### Crystals of space group P4/mmm that contain oxygen: densities of states near the Fermi level

For 16 crystals of space group P4/mmm that contain oxygen, ABINIT calculations at the PBE level give the densities of states near the Fermi level shown below. Unlike the other columns, mean atomic mass is taken from the formula rather than calculated.

| crystal | DOS within 0.2 eV of the Fermi level (states/eV per atom) | mean atomic mass (u) |
|---|---|---|
| Sr2Ni2O5 | 0.934 | 41.4 |
| HfWO4 | 0.758 | 71.1 |
| CaRuTeO2 | 0.684 | 60.1 |
| Sr2Co2O5 | 0.641 | 41.5 |
| NaNb2FeO6 | 0.598 | 36.1 |
| CaRuSO2 | 0.570 | 41.0 |
| NaScNb2O6 | 0.556 | 35.0 |
| GaCuO2 | 0.487 | 41.3 |
| Sr2TiRuO6 | 0.351 | 42.0 |
| InAuO | 0.320 | 109.3 |
| TiAlBi2O6 | 0.293 | 58.9 |
| AlRuBi2O6 | 0.281 | 64.2 |
| TiNbPb2O6 | 0.254 | 65.1 |
| Sr2TiVO6 | 0.248 | 37.0 |
| Sr2NbRuO6 | 0.245 | 46.5 |
| NaInO | 0.216 | 51.3 |

The mean atomic mass does not follow the density of states near the Fermi level in any clear way.